Single layers: computed band gap, ionisation energy and electron affinity

We calculate the band gap, ionisation energy and electron affinity of 11 single layers with rVV10, using VASP 6.6.1, and collect the results in the table below. A relaxation with PBE+D3(BJ) precedes these calculations and fixes the structures.

\begin{tabular}{lrrr}
\hline
crystal & band gap (eV) & ionisation energy (eV) & electron affinity (eV) \\
\hline
GeSnSe4 & 0.2 & 5.8 & 5.6 \\
Sn3Se2S4 & 0.9 & 6.2 & 5.3 \\
Hf2SeS3 & 0.8 & 6.0 & 5.2 \\
Hf3SeS5 & 1.0 & 6.1 & 5.2 \\
GaInSeS & 1.2 & 5.9 & 4.7 \\
Bi3SbTe6 & 0.9 & 5.3 & 4.4 \\
ZnCd3Se4 & 1.9 & 6.1 & 4.3 \\
MoS2 & 1.8 & 6.0 & 4.2 \\
HfBrN & 2.2 & 6.2 & 4.0 \\
MoSe2 & 1.6 & 5.4 & 3.8 \\
AuI & 1.7 & 4.9 & 3.3 \\
\hline
\end{tabular}

HfBrN has the largest band gap in the table (2.2 eV), and GeSnSe4 has the smallest band gap (0.2 eV). Sorting by band gap, we find that the electron affinity mostly falls as the band gap rises. A case that does not fit is the comparison of ZnCd3Se4 (band gap 1.9 eV, electron affinity 4.3 eV) with MoSe2 (band gap 1.6 eV, electron affinity 3.8 eV), where the larger band gap is accompanied by a larger electron affinity. Another exception concerns HfBrN and AuI. The band gap of HfBrN reaches 2.2 eV, while that of AuI is 1.7 eV, but the electron affinity of HfBrN is larger at 4.0 eV compared with 3.3 eV for AuI. Grouping the 7 crystals that contain selenium gives a mean band gap of 1.1 eV. Outside this group the mean is 1.7 eV.